13 arsenic-doped crystals. Columns: change in volume per atom, substitution energy and distance to the site's neighbours. Values calculated with PET-OMAD-S, run in UPET.

```
crystal	crystal structure	defect	change in volume (%)	substitution energy (eV)	mean distance to neighbours (Å)
TiN	rock salt	As-doped, cell of 32 atoms	5.04	5.57	2.337
WN	WC type	As-doped, cell of 36 atoms	3.81	3.51	2.408
TaAgS3	Cmcm	As-doped, cell of 30 atoms	0.78	1.55	2.526
NbReSi	P-62m	As-doped, cell of 27 atoms	1.36	1.38	2.571
BP	Imm2	As-doped, −1.2% biaxial strain in the (110) plane, cell of 32 atoms	0.51	1.00	2.028
PdPtSi2	P2_1/m	As-doped, −3% biaxial strain in the (010) plane, cell of 32 atoms	0.76	0.93	2.649
Ni4Si3Ge	R3	As-doped, cell of 32 atoms	0.78	0.65	2.505
TaSiC2	R3m	As-doped, cell of 28 atoms	3.86	0.54	2.371
HfTi3Si8	Amm2	As-doped, cell of 36 atoms	0.61	0.54	2.536
SiGe	R-3m	As-doped, cell of 32 atoms	0.35	0.41	2.485
HfTiSi2	P2_1/m	As-doped, cell of 32 atoms	0.39	0.40	2.653
Si3Ge	Amm2	As-doped, +0.75% biaxial strain in the (11-20) plane, cell of 32 atoms	0.04	0.30	2.445
RuGe	P2_13	As-doped, cell of 32 atoms	0.39	0.21	2.794
```

Of all entries, As-doped TiN has the largest change in volume per atom and As-doped Si3Ge the smallest (5.04 % and 0.04 %). In most rows a higher substitution energy goes with a larger change in volume per atom. Exception: As-doped TaAgS3 has the higher substitution energy (1.55 eV vs 0.54 eV for As-doped TaSiC2), but its change in volume per atom is smaller (0.78 % vs 3.86 %). 4 crystals contain germanium. Their mean change in volume per atom is 0.39 %, against 1.90 % for the rest. Defect energies: neutral defects, atoms exchanged with the pure elements.